**Calculated maximum zone-centre phonon frequency without LO shift and formation energy of crystals that contain selenium**

The table below lists the maximum zone-centre phonon frequency without LO shift and formation energy of 12 crystals that contain selenium, as calculated with PBE in VASP. The mean atomic mass in the table is not a calculated result but follows from the chemical formula.

```
crystal     structure  max. phonon at Γ, no LO shift (cm⁻¹)  mean atomic mass (u)  formation energy (eV/atom)
Mg5Se2S3          R3m                                388.78                    38                     −1.3446
Li2ZnSeO       P4/mmm                                490.38                    35                     −1.3161
ScZn2CuSe4      I-42m                                271.29                    69                     −0.8257
Na3PSe4         I-43m                                394.22                    52                     −0.7567
Na3AsSe4      P-42_1c                                292.54                    57                     −0.6994
Zn4CdSe4S         R3m                                300.15                    72                     −0.6812
Zn2AlCuSe4      I-42m                                332.89                    67                     −0.6700
Ga2SeS2          Imm2                                318.47                    57                     −0.6184
SnPb3Se2S2       Pmmm                                187.79                   120                     −0.5047
LiPSe2           C2/m                                384.37                    49                     −0.4986
Ge2SeS           R-3m                                191.12                    64                     −0.2016
Hg2TeSe          P3m1                                147.86                   152                     −0.1636
```

Of the crystals listed, Li2ZnSeO has the highest maximum zone-centre phonon frequency without LO shift, 490.38 cm⁻¹, and Hg2TeSe has the lowest maximum zone-centre phonon frequency without LO shift, 147.86 cm⁻¹. The maximum zone-centre phonon frequencies without LO shift roughly run against the mean atomic masses, with the lower maximum zone-centre phonon frequencies without LO shift found mostly among the crystals of higher mean atomic mass. This does not hold for Zn4CdSe4S compared with Ge2SeS. With a higher mean atomic mass, 72 u versus 64 u, Zn4CdSe4S nonetheless has a higher maximum zone-centre phonon frequency without LO shift, 300.15 cm⁻¹ versus 191.12 cm⁻¹.